The table lists the maximum atomic spin moment and density of states near the Fermi level of 6 point defects in crystals that contain cobalt, as calculated at the SOGGA level with VASP. Structural relaxation had been performed with r2SCAN before the calculations reported here.

| crystal | crystal structure | defect | max. spin moment of an atom (μB) | DOS within 0.4 eV of the Fermi level (states/eV per atom) |
|---|---|---|---|---|
| In2CoAu2 | P3m1 | Ga-doped, cell of 30 atoms | 1.2 | 0.79 |
| Al5Co4Pt | P4/mmm | Co-on-Al antisite (site 3 of 3), cell of 40 atoms | 1.7 | 0.55 |
| Mn2GaCo | F-43m | Ge-doped, cell of 32 atoms | 3.1 | 1.08 |
| MnCo2Ge | Heusler | Cu-doped, cell of 32 atoms | 3.0 | 0.54 |
| Fe3Co5Pd2 | P3m1 | 16.7% Al | 2.7 | 1.18 |
| Co | hcp | Ga-doped, cell of 36 atoms | 1.6 | 1.00 |

Of all entries, Ge-doped Mn2GaCo has the largest maximum atomic spin moment and Ga-doped In2CoAu2 the smallest, with 3.1 μB and 1.2 μB respectively. From the values obtained, no clear connection between the density of states near the Fermi level and the maximum atomic spin moment is found. For the Co-on-Al antisite in Al5Co4Pt and Cu-doped MnCo2Ge, the density of states near the Fermi level is nearly identical (0.55 states/eV per atom and 0.54 states/eV per atom), but the maximum atomic spin moment differs markedly (1.7 μB and 3.0 μB).